The table below lists the minimum direct gap, density, formation energy and mean nearest-neighbour distance of 7 crystals of two elements, calculated with BLYP in SIESTA 5.4.2.

```
crystal	minimum direct gap (eV)	density (g/cm³)	formation energy (eV/atom)	mean nearest-neighbour distance (Å)
Ta2O5 (I4/mmm)	1.6	5.4	-2.9864	1.932
Nb2O5 (C2/c)	2.5	4.9	-2.9308	1.885
Ta2O5 (Cmmm)	2.7	7.3	-3.0785	1.960
GaN (zinc blende)	1.3	5.7	-0.5196	1.999
V2O5 (C2/c)	1.4	3.9	-2.5357	1.717
Ta2O5 (Cm)	2.9	7.7	-2.9971	1.956
Ta2O5 (C2/c)	3.1	8.3	-3.1480	1.910
```

The formation energy ranges from −3.1480 eV/atom for Ta2O5 (C2/c) to −0.5196 eV/atom for GaN. In general, a higher formation energy goes with a smaller minimum direct gap, although the trend is not strict. The trend does not hold for Nb2O5 and Ta2O5 (I4/mmm). Although the formation energy of Nb2O5 is higher, at −2.9308 eV/atom compared with −2.9864 eV/atom, its minimum direct gap is larger: 2.5 eV against 1.6 eV.